## Ionisation energy and minimum direct gap for a set of films with (11-20) faces

Listed here are 10 films with (11-20) faces together with their ionisation energy and minimum direct gap, each obtained from an HSE06@PBE calculation in GPAW 26.7.0. The calculations start from structures that had been relaxed beforehand with r2SCAN.

| crystal | crystal structure | film | ionisation energy (eV) | minimum direct gap (eV) |
|---|---|---|---|---|
| MgCdTe2(11-20) | P3m1 | 9.2 Å | 6.1 | 2.749 |
| Zn2TeSe(11-20) | P3m1 | 6.3 Å | 6.2 | 2.943 |
| SnPbTeSe(11-20) | R3m | 4.4 Å | 5.0 | 1.759 |
| MgZnO2(11-20) | P3m1 | 4.9 Å | 7.1 | 3.943 |
| CdSe(11-20) | wurtzite | 4.3 Å | 6.5 | 2.950 |
| Zn3SeS2(11-20) | P3m1 | 7.7 Å | 6.7 | 3.353 |
| ZnPbS2(11-20) | R3m | 7.8 Å | 5.7 | 2.733 |
| Zn2TeS(11-20) | R3m | 8.1 Å | 6.0 | 2.700 |
| GaAlN2(11-20) | P3m1 | 6.3 Å | 6.7 | 3.505 |
| ZnCdSe2(11-20) | P3m1 | 8.3 Å | 6.4 | 2.601 |

- The ionisation energy is highest for MgZnO2(11-20) and lowest for SnPbTeSe(11-20), with values of 7.1 eV and 5.0 eV.
- As a rule, though with some exceptions, the crystals with the larger minimum direct gaps also have the higher ionisation energies.
- For MgCdTe2(11-20) (minimum direct gap 2.749 eV, ionisation energy 6.1 eV) and ZnCdSe2(11-20) (minimum direct gap 2.601 eV, ionisation energy 6.4 eV), the tendency fails: the larger minimum direct gap belongs to MgCdTe2(11-20), yet its ionisation energy is lower.
- Averaged over the 4 crystals that contain tellurium, the ionisation energy is 5.8 eV, compared with 6.5 eV for the rest.